## Computed elastic constant C33 and volume per atom of crystals that contain aluminium

Calculations with SevenNet-l3i5, performed in SevenNet, yield the elastic constant C33 and volume per atom of the 16 crystals that contain aluminium listed below.

```
crystal      structure  C33 (GPa)  volume per atom (Å³)
Al2PtRh         P4/mmm        214                14.175
AlAsO4          P3_221         80                14.503
Al3AsP2           P3m1        147                21.592
TiAlPtRu          P4mm        314                14.881
AlGa2As3          P3m1        113                23.777
Al3Ni2Ru         P-3m1        267                12.530
Al4AsP3          P-4m2        117                21.396
Al3InO6             R3        333                 9.735
La3Al2RuO9      P4/mmm        278                11.666
AlGa2AsN4        P-42m        205                12.169
Al2In4As3N3       P3m1        151                20.084
AlGa3Cu4O8       P-3m1        485                11.052
Sc2AlBiO6        P-6m2        194                13.127
Al2Cu3Ru3         R-3m        267                13.580
AlGaInSb3         P3m1         59                32.272
AlAgTeS            R3m         88                21.268
```

With respect to the volume per atom, the extremes are AlGaInSb3 at 32.272 Å³ and Al3InO6 at 9.735 Å³. Crystals with a higher elastic constant C33 tend to have a smaller volume per atom. Of TiAlPtRu and AlGa2AsN4, it is TiAlPtRu that has the higher elastic constant C33 (314 GPa, against 205 GPa for AlGa2AsN4). Its volume per atom, however, is larger: 14.881 Å³ against 12.169 Å³. The tendency is also violated by Al3AsP2 relative to AlAsO4. With 147 GPa, the elastic constant C33 of Al3AsP2 is higher than the 80 GPa of AlAsO4, whereas the volume per atom of Al3AsP2 is larger, at 21.592 Å³ against 14.503 Å³. A mean volume per atom of 12.017 Å³ is found for the 5 crystals that contain oxygen, and one of 18.884 Å³ for the rest.